Here we have calculated the electron affinity, ionisation energy and minimum direct gap for 9 films with (11-20) faces, using PBE+D3(BJ) as the method and Quantum ESPRESSO as the program, and collected the results in a table. For these calculations we started from crystal structures that had been relaxed with PBE.

<table>
<tr><th>crystal</th><th>crystal structure</th><th>film</th><th>electron affinity (eV)</th><th>ionisation energy (eV)</th><th>minimum direct gap (eV)</th></tr>
<tr><td>CsLaNF(11-20)</td><td>R3m</td><td>7.7 Å</td><td>1.235</td><td>1.96</td><td>0.73</td></tr>
<tr><td>LiCl(11-20)</td><td>wurtzite</td><td>9.8 Å</td><td>1.703</td><td>7.56</td><td>5.86</td></tr>
<tr><td>Na3BrCl2(11-20)</td><td>P-6m2</td><td>6.0 Å</td><td>2.242</td><td>6.23</td><td>3.99</td></tr>
<tr><td>MgZnO2(11-20)</td><td>P3m1</td><td>4.9 Å</td><td>3.495</td><td>5.71</td><td>2.21</td></tr>
<tr><td>Zn2TeSe(11-20)</td><td>P3m1</td><td>6.3 Å</td><td>3.592</td><td>5.65</td><td>2.05</td></tr>
<tr><td>Si3PbC4(11-20)</td><td>P3m1</td><td>8.1 Å</td><td>3.934</td><td>4.20</td><td>0.32</td></tr>
<tr><td>CdTe(11-20)</td><td>wurtzite</td><td>11.6 Å</td><td>3.958</td><td>5.36</td><td>1.40</td></tr>
<tr><td>GaInAsP(11-20)</td><td>R3m</td><td>12.4 Å</td><td>4.121</td><td>5.06</td><td>0.94</td></tr>
<tr><td>ZnSnN2(11-20)</td><td>R3m</td><td>6.8 Å</td><td>4.954</td><td>5.23</td><td>0.30</td></tr>
</table>

If we sort the table by minimum direct gap, LiCl(11-20) comes out on top with 5.86 eV, and ZnSnN2(11-20) sits at the bottom with 0.30 eV. The minimum direct gap and the ionisation energy generally go up together here: where the minimum direct gap is larger, the ionisation energy is usually higher too. We should not expect the rule to hold for every pair. For CsLaNF(11-20) and ZnSnN2(11-20), the minimum direct gap values are 0.73 eV and 0.30 eV, so CsLaNF(11-20) has the larger one, but the ionisation energy values are 1.96 eV and 5.23 eV, and the ionisation energy of CsLaNF(11-20) is lower.